We compute the mean nearest-neighbour distance and work function of 9 films with (010) faces with PBE, using VASP 6.6.1, and collect the results in the table.

```
crystal         crystal structure                     film  mean nearest-neighbour distance (Å)  work function (eV)
CoNiSi2(010)               Pmn2_1                   10.4 Å                                 2.28               4.914
ZrCS(010)                    C2/m                    3.6 Å                                 2.02               4.696
NiPdSi2(010)                    –  11 Å, Si at the surface                                 2.34               4.692
NbW2(010)                    Fmmm                    9.1 Å                                 2.73               4.619
Ti5Si8Ge2(010)                  –  10 Å, Ge at the surface                                 2.53               4.571
WSiGe(010)                   Cmcm                   16.1 Å                                 2.62               4.303
TaAl(010)                    Cmmm                   10.5 Å                                 2.79               4.095
Sc2Pt3Si2(010)               Pbam                   13.1 Å                                 2.55               3.647
ZrSiGe(010)                  Fdd2                   11.4 Å                                 2.64               3.531
```

The table places CoNiSi2(010) at the top in work function, with 4.914 eV, and ZrSiGe(010) at the bottom, with 3.531 eV. A larger work function tends to go with a smaller mean nearest-neighbour distance in this set. NbW2(010) and Sc2Pt3Si2(010) run against this tendency: NbW2(010) has the larger work function of the two (4.619 eV against 3.647 eV), yet its mean nearest-neighbour distance, 2.73 Å, is larger than that of Sc2Pt3Si2(010), 2.55 Å. The comparison of TaAl(010) with ZrSiGe(010) gives a further exception. With 4.095 eV against 3.531 eV, TaAl(010) has the larger work function, while its mean nearest-neighbour distance of 2.79 Å is larger than the 2.64 Å of ZrSiGe(010).